### Crystals that contain iodine: band gap and effective electron mass

We look at the band gap and effective electron mass of 11 crystals that contain iodine. The numbers are calculated, not measured. The method is LDA, and the program is GPAW. Before these calculations, all structures had been relaxed with PBE+D3(BJ). The mean atomic mass is not a calculated result. It follows directly from the formula.

```
crystal   structure  band gap (eV)  mean atomic mass (u)  electron mass (mₑ)
Sb2SeSI2     Pmn2_1            1.3                 101.4                0.30
SbAsS2I2     Pmc2_1            1.2                  85.8                0.30
BiSbI6         P312            1.8                 136.5                0.32
LiAuICl        Pmm2            1.1                  91.6                0.24
PbI2      CdI2 type            2.0                 153.7                0.28
As2SeSI2     Pmn2_1            1.0                  85.8                0.22
MgI2      CdI2 type            3.5                  92.7                0.22
MgHgI4       P2_1/m            1.4                 122.1                0.27
SbAsS2I2     P2_1/m            0.8                  85.8                0.26
SnPb3I8       P-3m1            1.8                 146.3                0.28
HfAsI          P3m1            1.2                 126.8                0.49
```

A higher mean atomic mass usually means a larger band gap in this table. The link is a tendency, not an exact one. Compare HfAsI with MgI2. The mean atomic mass of HfAsI is higher, 126.8 u against 92.7 u. But the band gap of HfAsI is smaller, 1.2 eV against 3.5 eV. MgI2 has the largest band gap here, 3.5 eV. SbAsS2I2 (P2_1/m) has the smallest, 0.8 eV.